The values in this table come from PBEsol calculations in VASP 6.6.1 and cover the surface energy, density of states near the Fermi level and work function of 15 films with (001) faces.

```
crystal         crystal structure    film  surface energy (J/m²)  DOS within 0.2 eV of the Fermi level (states/eV per atom)  work function (eV)
Al2Cu3(001)                  C2/m  10.3 Å                    1.5                                                        0.3                4.49
Nb5Se2S2(001)                C2/m   6.9 Å                    0.9                                                        0.7                3.61
NbGe2(001)                 I4/mmm   8.5 Å                    1.4                                                        0.4                4.19
CoCuTe4(001)               P2_1/c   6.3 Å                    0.5                                                        0.6                4.65
IrO2(001)                    Pa-3   9.7 Å                    2.1                                                        0.7                5.54
ZrNi4As2(001)            P4_2/mnm   9.3 Å                    1.9                                                        0.8                4.57
MgZn2(001)                   C2/c   7.2 Å                    0.6                                                        0.3                3.82
TiSi2(001)                   Fddd  12.7 Å                    2.1                                                        0.6                3.71
TiAu4(001)                   I4/m   7.9 Å                    1.7                                                        0.6                4.62
Li4RhH4(001)                 I4/m   4.0 Å                    0.7                                                        0.2                3.07
Al2Co(001)                 I4/mmm  12.4 Å                    1.8                                                        0.8                3.16
AlAu2(001)                 I4/mmm   4.4 Å                    1.3                                                        0.4                4.83
CoRh(001)                    P2/m  12.6 Å                    2.3                                                        1.6                5.11
Ta3Si2Ge4(001)               C222  13.3 Å                    2.0                                                        0.7                4.39
LiFeO2(001)              I4_1/amd   4.1 Å                    0.7                                                        0.4                4.78
```

CoRh(001) has the highest surface energy in the table, at 2.3 J/m², and CoCuTe4(001) the lowest, at 0.5 J/m². Ranking the crystals by density of states near the Fermi level and by surface energy gives broadly similar orders, with a higher density of states near the Fermi level usually meaning a higher surface energy. CoCuTe4(001) departs from this tendency: its density of states near the Fermi level is higher than that of Al2Cu3(001) (0.6 states/eV per atom against 0.3 states/eV per atom), yet its surface energy is lower (0.5 J/m² against 1.5 J/m²). A further exception is Al2Co(001). Compared with TiSi2(001), it shows a higher density of states near the Fermi level (0.8 states/eV per atom versus 0.6 states/eV per atom) but a surface energy that is lower (1.8 J/m² versus 2.1 J/m²).